Calculation of Debye temperature and bulk modulus for crystals that contain lutetium

In the table, calculated values of the Debye temperature and bulk modulus are given for 11 crystals that contain lutetium. The calculations were performed with UPET at the PET-MAD-S 1.6 level.

```json
[
  {"crystal": "Lu2Mg (R32)", "elastic Debye temperature (K)": 140, "bulk modulus (GPa)": 43.8},
  {"crystal": "LuNb4AgO12 (P-1)", "elastic Debye temperature (K)": 275, "bulk modulus (GPa)": 57.8},
  {"crystal": "CsLuF4 (R-3m)", "elastic Debye temperature (K)": 268, "bulk modulus (GPa)": 58.8},
  {"crystal": "LuAg (CsCl type)", "elastic Debye temperature (K)": 201, "bulk modulus (GPa)": 75.5},
  {"crystal": "LuCdGe (P6_3mc)", "elastic Debye temperature (K)": 215, "bulk modulus (GPa)": 75.9},
  {"crystal": "Lu4Se3S (Pm-3m)", "elastic Debye temperature (K)": 240, "bulk modulus (GPa)": 90.2},
  {"crystal": "LuAl2GaS6 (R3)", "elastic Debye temperature (K)": 352, "bulk modulus (GPa)": 90.7},
  {"crystal": "LuScF6 (P2/m)", "elastic Debye temperature (K)": 402, "bulk modulus (GPa)": 95.3},
  {"crystal": "LuAgSb4O12 (P-1)", "elastic Debye temperature (K)": 385, "bulk modulus (GPa)": 101.3},
  {"crystal": "LuB2C2 (P4/mbm)", "elastic Debye temperature (K)": 566, "bulk modulus (GPa)": 166.5},
  {"crystal": "LuRu3Si2 (P6/mmm)", "elastic Debye temperature (K)": 434, "bulk modulus (GPa)": 198.3}
]
```

Where the bulk modulus is higher, the Debye temperature is mostly higher too. A departure from this tendency is seen for LuCdGe and LuNb4AgO12. Although the bulk modulus of LuCdGe (75.9 GPa) is higher than that of LuNb4AgO12 (57.8 GPa), its Debye temperature is lower, at 215 K against 275 K. The highest Debye temperature in the table is found for LuB2C2 (566 K), and the lowest for Lu2Mg (140 K).